The table lists the minimum optical phonon frequency and elastic constant C13 of 9 crystals that contain cobalt, all calculated with PET-OMat-S in UPET.

```
crystal	structure	min. optical phonon at Γ (cm⁻¹)	C13 (GPa)
Co3Ge2S2	R-3m	-46.31	64
Co3Cu	P-3m1	50.45	87
CoNi4AgSn2	R3m	46.41	96
InTlCo2Cu2	P-6m2	-46.42	44
Ti3Co4Pt	R-3m	101.15	121
CoCu2	CdI2 type	101.48	86
Co9Cu5	P3m1	27.01	92
CoMo2	I4/mcm	151.13	178
CoNi3N	R3m	99.03	166
```

On the whole, the minimum optical phonon frequency is higher where the elastic constant C13 is higher, although the rule is not strict. One exception is CoNi4AgSn2, which has a higher elastic constant C13 than CoCu2 (96 GPa against 86 GPa) but a lower minimum optical phonon frequency (46.41 cm⁻¹ against 101.48 cm⁻¹). The 4 crystals that contain copper have a mean elastic constant C13 of 77 GPa, against 125 GPa for the others. The highest elastic constant C13 belongs to CoMo2 (178 GPa) and the lowest to InTlCo2Cu2 (44 GPa). A negative frequency in this table does not describe a real vibration. It marks an imaginary frequency, which shows that the structure is not stable in this form.